Computed outward shift of the neighbours and maximum gap near the Fermi level for point defects in crystals that contain germanium

Using the unnamed code at the PBE level, I obtained the outward shift of the neighbours and maximum gap near the Fermi level of 16 point defects in crystals that contain germanium, as listed below.

```
crystal,crystal structure,defect,mean outward shift of neighbours (Å),max. gap near the Fermi level (eV)
SiGeO4,Cmmm,"O vacancy (next to 2 Ge and 1 Si), cell of 47 atoms",-0.01,2.75
MgZnGe4O10,Amm2,"O vacancy (site 6 of 6), cell of 47 atoms",0.08,1.55
SiGe4SnN8,P1,"Si-on-Ge antisite (site 3 of 4), cell of 28 atoms",-0.10,1.39
Zn2SiGeAs4,I-4,"Zn vacancy (site 1 of 2), cell of 39 atoms",-0.25,0.51
SiGeN2O,Cm,"Ge vacancy, −1.5% biaxial strain in the (001) plane, cell of 34 atoms",0.12,2.49
Ge2SiN4,Cc,"Si-on-Ge antisite (site 2 of 2), cell of 28 atoms",-0.10,2.37
Si3Ge3N8,Cc,"Si-on-Ge antisite (site 1 of 3), cell of 28 atoms",-0.09,3.19
Hf3GeO8,C2,"O vacancy (site 2 of 4), cell of 23 atoms",-0.17,2.52
In2Ge2O7,Fd-3m,"Ge vacancy, cell of 43 atoms",0.23,0.77
Mg2GeSnO6,R3,"O vacancy (site 2 of 2), cell of 39 atoms",0.04,1.98
GeSnO4,P2_1/c,"Sn vacancy, cell of 35 atoms",0.08,0.79
GeSnS4,–,"S vacancy, sheet, cell of 23 atoms",-0.17,0.50
Si5GeN8,Pm,"N vacancy (site 3 of 8), cell of 41 atoms",-0.09,1.50
GeSeS,–,"Ge vacancy, sheet, cell of 47 atoms",-0.03,0.35
SiGe3,Cm,"Si-on-Ge antisite (site 8 of 9), cell of 36 atoms",-0.05,0.33
SiGe3O8,P2/m,"O vacancy (site 4 of 4), cell of 47 atoms",0.00,2.04
```

Knowing the maximum gap near the Fermi level of a crystal in this table tells me little about its outward shift of the neighbours. The outward shift of the neighbours is largest for the Ge vacancy in In2Ge2O7, with 0.23 Å, and smallest for the Zn vacancy in Zn2SiGeAs4, with -0.25 Å.